For 10 crystals that contain antimony, the table gives the density, mean nearest-neighbour distance and density of states near the Fermi level. These values come from calculations with OFR2, carried out in VASP 6.6.1. The mean atomic mass comes straight from the formula and is not an outcome of the calculations.

| crystal | density (g/cm³) | mean nearest-neighbour distance (Å) | DOS within 0.2 eV of the Fermi level (states/eV per atom) | mean atomic mass (u) |
|---|---|---|---|---|
| AlBSbAs (R3m) | 4.6 | 2.327 | 0.2 | 58.62 |
| Sc3Sb2S (P-3m1) | 5.1 | 2.777 | 0.3 | 68.41 |
| Cu3SbSe4 (I-42m) | 5.9 | 2.410 | 0.3 | 78.54 |
| BSb (R-3m) | 6.0 | 2.014 | 0.0 | 66.28 |
| MgSn2Sb2 (R-3m) | 6.1 | 2.953 | 0.3 | 101.05 |
| Ti3SbO2 (P-3m1) | 6.5 | 2.257 | 0.8 | 49.56 |
| GaSb (rock salt) | 6.9 | 2.844 | 0.6 | 95.74 |
| InSb (C2/m) | 7.4 | 3.206 | 0.5 | 118.29 |
| FeSb (P6/mmm) | 8.2 | 2.670 | 0.8 | 88.80 |
| Lu3Sb2S (P-3m1) | 9.1 | 2.867 | 0.3 | 133.41 |

Of all the crystals listed, Lu3Sb2S has the highest density (9.1 g/cm³) and AlBSbAs the lowest (4.6 g/cm³). The density and the mean atomic mass tend to move together. A higher density usually comes with a higher mean atomic mass, but not in every case.

Ti3SbO2 does not fit this tendency: its density is higher than that of Sc3Sb2S (6.5 g/cm³ against 5.1 g/cm³), yet its mean atomic mass is lower (49.56 u against 68.41 u). That Sc3Sb2S is less dense than Ti3SbO2 despite its heavier atoms follows from the room they take up. The volume per atom is 22.14 Å³ for Sc3Sb2S and 12.71 Å³ for Ti3SbO2, and since density is mean atomic mass divided by volume per atom, this accounts for the difference. BSb and MgSn2Sb2 have nearly the same density, 6.0 g/cm³ and 6.1 g/cm³, yet their mean atomic masses differ clearly: 66.28 u against 101.05 u.